### Calculated effective electron mass and minimum direct gap of crystals that contain germanium

For 7 crystals that contain germanium, the effective electron mass and minimum direct gap were calculated with vdW-DF-cx, using SIESTA, and are collected in the table below. The structures used here come from an earlier relaxation with rVV10. Note on the mass column: these values follow from the formulas and are not calculated results.

```
crystal            mean atomic mass (u)  electron mass (mₑ)  minimum direct gap (eV)
GeBi2Te2S2 (R3m)                  115.7                0.17                     0.58
GeBi2Sb2S7 (P3m1)                  79.9                0.23                     0.50
GeAs2Te2S2 (R3m)                   77.4                0.14                     0.45
Sc2GeTe2S2 (R3m)                   68.8                0.51                     0.89
In3GeSbS7 (P3m1)                   63.6                0.40                     0.89
Y3GeSbS7 (P3m1)                    57.1                0.39                     1.20
Mg3GeO4 (Cm)                       26.2                0.46                     2.34
```

On the whole, the minimum direct gap and the mean atomic mass move in opposite directions: where the minimum direct gap is larger, the mean atomic mass is mostly lower. The trend does not hold for GeBi2Te2S2 and GeAs2Te2S2. Although GeBi2Te2S2 has the larger minimum direct gap, 0.58 eV compared with 0.45 eV, its mean atomic mass of 115.7 u is higher than that of GeAs2Te2S2, 77.4 u.

Among the crystals, 3 contain tellurium. Their mean minimum direct gap is 0.64 eV, while the other crystals have a mean of 1.23 eV. The minimum direct gap ranges from 0.45 eV for GeAs2Te2S2 to 2.34 eV for Mg3GeO4.